The table below lists the density and volume per atom of 9 crystals with the zinc-blende structure, calculated with BLYP+D3(BJ) in the unnamed code.

| crystal | density (g/cm³) | volume per atom (Å³) |
|---|---|---|
| CuI | 5.920 | 26.7 |
| GaP | 4.131 | 20.2 |
| InP | 4.695 | 25.8 |
| GaAs | 5.240 | 22.9 |
| HgS | 7.322 | 26.4 |
| GaN | 5.993 | 11.6 |
| BAs | 5.253 | 13.6 |
| SnTe | 4.474 | 45.7 |
| BP | 3.033 | 11.4 |

The values of volume per atom show no clear dependence on density here. For reference, density equals mean atomic mass over volume per atom. If u and Å³ are used, a factor of 1.6605 gives the result in g/cm³. In terms of density, HgS comes out on top with 7.322 g/cm³, and BP at the bottom with 3.033 g/cm³. Replacing one element by heavier members of the same group does not shift the density in one direction all the way, as shown by GaN 5.993 g/cm³, GaP 4.131 g/cm³, GaAs 5.240 g/cm³.